**Worked example with crystals of three elements and their volume per atom and density**

For this exercise we took 14 crystals of three elements and calculated their volume per atom and density with PBEsol+D3(BJ), using GPAW. The results are in the table. Unlike the other columns, the mean atomic mass needed no calculation. We worked it out from the formula.

| crystal | volume per atom (Å³) | density (g/cm³) | mean atomic mass (u) |
|---|---|---|---|
| KAlO3 (cubic perovskite) | 10.86 | 3.5 | 22.82 |
| ZrTiN2 (P4/mmm) | 10.40 | 6.7 | 41.78 |
| SrNbO3 (cubic perovskite) | 12.68 | 6.0 | 45.70 |
| BaTiO3 (Amm2) | 12.48 | 6.2 | 46.64 |
| BaTiO3 (P4mm) | 12.44 | 6.2 | 46.64 |
| MgCdS2 (P4/mmm) | 18.08 | 4.6 | 50.21 |
| Zr2AlSi (Amm2) | 17.71 | 5.6 | 59.38 |
| Zn2SeS (P-4m2) | 20.14 | 5.0 | 60.45 |
| BaTaO3 (cubic perovskite) | 13.34 | 9.1 | 73.26 |
| SnSeS (P3m1) | 22.42 | 5.7 | 76.58 |
| Ta2CN (P4/mmm) | 10.50 | 15.3 | 96.98 |
| WSeS (P-3m1) | 17.56 | 9.3 | 98.29 |
| CsSnI3 (cubic perovskite) | 43.72 | 4.8 | 126.46 |
| PtTeSe (P3m1) | 20.74 | 10.7 | 133.88 |

- As a rule, a higher mean atomic mass went along with a larger volume per atom in this table. The rule was a tendency, and it had exceptions.
- Not all crystals followed this. Compared with MgCdS2, Ta2CN had a higher mean atomic mass, 96.98 u against 50.21 u, and still a smaller volume per atom, 10.50 Å³ against 18.08 Å³.
- A second case that broke the pattern involved WSeS and Zn2SeS. For WSeS we obtained a mean atomic mass of 98.29 u and a volume per atom of 17.56 Å³, and for Zn2SeS a mean atomic mass of 60.45 u and a volume per atom of 20.14 Å³. So WSeS had the higher mean atomic mass, but its volume per atom was smaller.
- The mean volume per atom was 12.36 Å³ for the 5 crystals that contain oxygen and 20.14 Å³ for all the others.